## The minimum direct gaps of crystals that contain iodine

Using optB88-vdW in CP2K 2026.2, we obtained the minimum direct gaps of 8 crystals that contain iodine. The table shows them. The crystal structures were relaxed beforehand, with r2SCAN. Do not count the mean atomic mass among the results. You can work it out from the formula.

| crystal | structure | minimum direct gap (eV) | mean atomic mass (u) |
|---|---|---|---|
| SrCaAsI | Pmm2 | 1.0 | 82 |
| KI | Cmcm | 3.6 | 83 |
| Cu4I3Cl | P-43m | 1.0 | 84 |
| Cd2Bi2S4IBr | Cm | 1.8 | 98 |
| CsMgI3 | P6_3/mmc | 3.3 | 108 |
| AgI | Cmcm | 1.2 | 117 |
| InI | Cmcm | 1.4 | 121 |
| TlI | Cmcm | 2.1 | 166 |

In this table, knowing the mean atomic mass of a crystal tells you little about its minimum direct gap. The two are not clearly linked. KI and Cu4I3Cl have nearly equal mean atomic mass, 83 u and 84 u. Yet for KI the minimum direct gap is 3.6 eV, and for Cu4I3Cl it is 1.0 eV.